Calculations with Quantum ESPRESSO at the PBEsol level furnish the degree of spin polarisation near the Fermi level, lattice parameter a and density of the 9 crystals of space group R-3m that contain oxygen collected in the following table.

```json
[
  {"crystal": "TiTaO4", "degree of spin polarisation (%)": 90.65, "a (Å)": 3.52, "density (g/cm³)": 8.29},
  {"crystal": "Fe2SeO", "degree of spin polarisation (%)": 38.84, "a (Å)": 3.28, "density (g/cm³)": 6.95},
  {"crystal": "Cr2SeO", "degree of spin polarisation (%)": 59.13, "a (Å)": 3.34, "density (g/cm³)": 6.13},
  {"crystal": "Mn3CoO4", "degree of spin polarisation (%)": 10.17, "a (Å)": 3.08, "density (g/cm³)": 6.07},
  {"crystal": "TiNbO4", "degree of spin polarisation (%)": 92.10, "a (Å)": 3.47, "density (g/cm³)": 5.87},
  {"crystal": "MgCuO2", "degree of spin polarisation (%)": 99.53, "a (Å)": 3.00, "density (g/cm³)": 5.30},
  {"crystal": "MgCoO2", "degree of spin polarisation (%)": 100.00, "a (Å)": 2.94, "density (g/cm³)": 5.22},
  {"crystal": "LiNiO2", "degree of spin polarisation (%)": 99.77, "a (Å)": 2.86, "density (g/cm³)": 4.92},
  {"crystal": "TiOF", "degree of spin polarisation (%)": 97.44, "a (Å)": 3.44, "density (g/cm³)": 4.65}
]
```

At 100.00 %, the degree of spin polarisation near the Fermi level of MgCoO2 is the highest in the table, whereas that of Mn3CoO4, at 10.17 %, is the lowest. On the whole, crystals with a higher degree of spin polarisation near the Fermi level have a lower density, though the tendency is not without exceptions. Compare TiTaO4 with Mn3CoO4: the degree of spin polarisation near the Fermi level is higher for TiTaO4 (90.65 %, against 10.17 %), whereas the density is higher (8.29 g/cm³, against 6.07 g/cm³). A similar departure is seen for MgCoO2 relative to TiOF: with a degree of spin polarisation near the Fermi level of 100.00 % against 97.44 %, MgCoO2 has the higher value, and yet its density is higher, 5.22 g/cm³ compared with 4.65 g/cm³ for TiOF. Consider TiTaO4 and TiNbO4. Their degrees of spin polarisation near the Fermi level are nearly equal, 90.65 % against 92.10 %, whereas their densities, 8.29 g/cm³ against 5.87 g/cm³, are not.